**Outward shift of the neighbours, defect formation energy and maximum shift of a host atom across rhodium vacancies**

I ran PET-MAD-S 1.6 calculations in UPET 0.3.1 for 6 rhodium vacancies, and the table collects the resulting outward shift of the neighbours, defect formation energy and maximum shift of a host atom.

| crystal | crystal structure | defect | mean outward shift of neighbours (Å) | defect formation energy (eV) | max. shift of a host atom (Å) |
|---|---|---|---|---|---|
| Al3CoRhRu | Amm2 | Rh vacancy, cell of 23 atoms | 0.0 | 2.608 | 0.081 |
| ThAlRh | P-62m | Rh vacancy (next to 6 Al and 3 Th), cell of 26 atoms | 0.0 | 3.298 | 0.062 |
| Rh2P | antifluorite | Rh vacancy, cell of 23 atoms | 0.0 | 1.854 | 0.059 |
| MgRh | CsCl type | Rh vacancy, cell of 31 atoms | 0.0 | 0.262 | 0.039 |
| Rh | fcc | Rh vacancy, cell of 26 atoms | 0.0 | 2.187 | 0.038 |
| RhIr3 | I4/mmm | Rh vacancy, cell of 31 atoms | 0.0 | 1.843 | 0.025 |

- Of all the entries, the Rh vacancy in ThAlRh comes out with the highest defect formation energy (3.298 eV) and the Rh vacancy in MgRh with the lowest (0.262 eV).
- The maximum shift of a host atom and the defect formation energy broadly move together here. A larger maximum shift of a host atom usually means a higher defect formation energy, though not in every case.
- An example that does not fit is the Rh vacancy in Al3CoRhRu against the Rh vacancy in ThAlRh: 0.081 Å against 0.062 Å in maximum shift of a host atom, but 2.608 eV against 3.298 eV in defect formation energy, so the defect formation energy of the Rh vacancy in Al3CoRhRu is lower.

The defect energies are for neutral defects, with atoms exchanged with the pure elements.